Shear modulus and maximum zone-centre phonon frequency without LO shift of crystals that contain aluminium

The table below lists the shear modulus and maximum zone-centre phonon frequency without LO shift of 7 crystals that contain aluminium, calculated with PET-OMAD-S in UPET.

```
crystal     structure  shear modulus (GPa)  max. phonon at Γ, no LO shift (cm⁻¹)
YAl6GaN8           Pm                74.91                                 809.8
Al2In6AsN7         Cm                44.31                                 718.9
AlGaInN3           Cc                85.69                                 686.5
Al2PN          Pmn2_1                54.25                                 621.0
Al5InP6            Cm                38.94                                 447.7
LuAlP2           P3m1                15.53                                 406.4
ZnAl4Pd          I422                30.04                                 313.2
```

Crystals with a higher maximum zone-centre phonon frequency without LO shift tend to have a higher shear modulus as well. Not all crystals follow this pattern. The maximum zone-centre phonon frequency without LO shift is higher for YAl6GaN8 (809.8 cm⁻¹) than for AlGaInN3 (686.5 cm⁻¹), whereas the shear modulus of YAl6GaN8 (74.91 GPa) is lower than that of AlGaInN3 (85.69 GPa). The 4 crystals that contain nitrogen have a mean maximum zone-centre phonon frequency without LO shift of 709.0 cm⁻¹, compared with 389.1 cm⁻¹ for the remainder.